## The change in volume per atom and distance to the site's neighbours of point defects in crystals that contain nickel

Here we compare 13 point defects in crystals that contain nickel. For each, the table gives the change in volume per atom and distance to the site's neighbours. These were calculated with SevenNet-0, using SevenNet.

```
crystal,crystal structure,defect,change in volume (%),mean distance to neighbours (Å)
NiSi,Pnma,6.25% As,0.9,2.47
NiSb3,Im-3,12.5% Fe,-0.5,2.53
NiSi2,fluorite,"W-doped, cell of 48 atoms",1.9,2.53
Ni,fcc,"Ag-doped, cell of 27 atoms",1.8,2.53
NiRuSi2,Pmn2_1,25% Al,1.6,2.54
Co3NiB2,Cmmm,5.56% Pt,1.9,2.54
Al3InNi4,Im-3m,"Sn-doped, cell of 32 atoms",0.3,2.56
Fe2Co3Ni3,P4mm,16.7% Pt,2.4,2.56
Co2Ni3Pd,P3m1,"16.7% Zn, −3% biaxial strain in the (0001) plane",1.3,2.59
Ni3Pt,Cu3Au type,12.5% Ag,0.0,2.59
Fe5Co2Ni2Pt,P4mm,10% Au,3.6,2.62
Fe3Ni4Pd4Pt,Pm,12.5% Ag,1.1,2.73
NiPd,R-3m,5.56% Cd,0.7,2.77
```

The largest distance to the site's neighbours in the table is that of NiPd with 5.56% Cd. The smallest is that of NiSi with 6.25% As. The distance to the site's neighbours and the change in volume per atom show no clear relation in this table.

Compare NiSb3 with 12.5% Fe with Co3NiB2 with 5.56% Pt. The distance to the site's neighbours is almost equal, 2.53 Å against 2.54 Å. The change in volume per atom, however, is -0.5 % against 1.9 %. Consider the 3 crystals that contain palladium. Their distance to the site's neighbours averages 2.70 Å. For all other crystals, the average is 2.55 Å.